## Table of volume per atom and density for crystals that contain sulfur

We calculated the volume per atom and density of 11 crystals that contain sulfur with PBE in VASP 6.6.1, and the table summarizes the results. No calculation was needed for the mean atomic mass, since it follows from the formula.

```
crystal	structure	volume per atom (Å³)	mean atomic mass (u)	density (g/cm³)
CoAgSO	R3m	13.3	53.72	6.728
NiCuRh4S8	F-43m	16.8	56.45	5.585
Sc4Se2SO3	C2	17.0	41.78	4.072
Mg3ZnS4	Cmmm	17.5	33.32	3.153
ZrTiS4	Pc	18.9	44.56	3.908
LaY2S3	Immm	22.5	68.82	5.072
Ag3SI	R3	24.1	96.51	6.662
Sn3TeSeS	C2	29.0	99.13	5.670
InAgTeS	I2_12_12_1	29.8	95.59	5.332
Hg4Te2SeS	Pm	32.8	146.07	7.388
Ba6Sr6Pb4S3O	Fmm2	38.5	114.53	4.944
```

The mean atomic mass and the volume per atom tend to go together in this table: a higher mean atomic mass usually comes with a larger volume per atom. Compare CoAgSO with Mg3ZnS4. Although CoAgSO has the higher mean atomic mass (53.72 u versus 33.32 u), its volume per atom of 13.3 Å³ is smaller than the 17.5 Å³ of Mg3ZnS4. Of the crystals in the table, 3 contain tellurium. Their mean volume per atom is 30.5 Å³, while the others average 21.1 Å³.